Crystals that contain sulfur: band gaps

7 crystals that contain sulfur. Columns: band gaps. Values calculated with TPSS, run in VASP 6.6.1. Relaxation was done separately, with PBEsol. Note on mean atomic mass: derived from the formula only.

| crystal | mean atomic mass (u) | band gap (eV) |
|---|---|---|
| Hg5TeSe2S2 (I-4m2) | 135.26 | 0.00 |
| NaLiS2 (P3m1) | 23.51 | 1.28 |
| BeCdSeS (R3m) | 58.11 | 2.15 |
| ScRh6C2S2 (Pm) | 68.23 | 0.00 |
| LuBS3 (R-3c) | 56.39 | 2.29 |
| ZrHfS4 (Pc) | 66.33 | 1.05 |
| Cu2HgSnS4 (I-42m) | 71.83 | 0.00 |

In most rows a higher mean atomic mass goes with a smaller band gap. Exception: BeCdSeS has the higher mean atomic mass (58.11 u vs 23.51 u for NaLiS2), but its band gap is larger (2.15 eV vs 1.28 eV).

Whether every crystal listed here can be synthesized is not settled by calculations of this kind, and some are known only on paper.